The 7 crystals that contain iron in the table come with their Poisson's ratio, longitudinal speed of sound and elastic constant C11. These are PET-OMat-S results from UPET 0.3.1. The mean atomic mass is not a calculated result. It follows from the formula.

```
crystal           structure  mean atomic mass (u)  Poisson's ratio  longitudinal speed of sound (km/s)  C11 (GPa)
FeBiTe3    cubic perovskite                   130            0.433                               2.847       78.1
MnFeTe2               P-3m1                    91            0.201                               3.714      106.1
TiFe2BiO6                R3                    46            0.376                               5.460      238.9
FePt3            Cu3Au type                   160            0.326                               4.180      275.8
ScFe2RuO6                R3                    35            0.347                               7.150      279.9
CrFe3O6                  R3                    32            0.297                               7.867      320.7
FeNi                 P4/mmm                    57            0.287                               5.793      327.0
```

The elastic constant C11 ranges from 78.1 GPa for FeBiTe3 to 327.0 GPa for FeNi. Crystals with a higher elastic constant C11 mostly have a higher longitudinal speed of sound as well. FePt3 and TiFe2BiO6 go against this tendency. FePt3 has the higher elastic constant C11 (275.8 GPa against 238.9 GPa), but its longitudinal speed of sound is lower (4.180 km/s against 5.460 km/s).